# Computed values of mean nearest-neighbour distance, density and density of states near the Fermi level for crystals of space group Cm

The table below lists the mean nearest-neighbour distance, density and density of states near the Fermi level of 8 crystals of space group Cm, calculated with PBEsol in VASP. Unlike the other columns, the mean atomic mass is not obtained from the calculations but from the composition.

```
crystal    mean nearest-neighbour distance (Å)  mean atomic mass (u)  density (g/cm³)  DOS within 0.2 eV of the Fermi level (states/eV per atom)
Si3SnPbC3                                2.008                  55.8            6.062                                                       0.24
Si6GeC                                   2.136                  31.6            3.015                                                       0.07
Cu5TeS4                                  2.242                  57.4            5.265                                                       0.75
Al4Co2Ni                                 2.407                  40.6            5.561                                                       0.49
Ge7Sn                                    2.472                  78.4            5.378                                                       0.03
In4Sb3N                                  2.488                 104.8            6.062                                                       0.21
GaAgTeSe                                 2.658                  96.0            7.218                                                       0.41
In2Ag2Sn                                 2.964                 112.8            8.732                                                       0.36
```

- Of the crystals in the table, In2Ag2Sn has the largest mean nearest-neighbour distance (2.964 Å) and Si3SnPbC3 the smallest (2.008 Å).
- Crystals with a higher mean atomic mass tend to have a larger mean nearest-neighbour distance as well.
- The tendency does not hold for Si3SnPbC3 and Si6GeC. Although the mean atomic mass of Si3SnPbC3 is higher (55.8 u, compared with 31.6 u), its mean nearest-neighbour distance of 2.008 Å is smaller than the 2.136 Å of Si6GeC.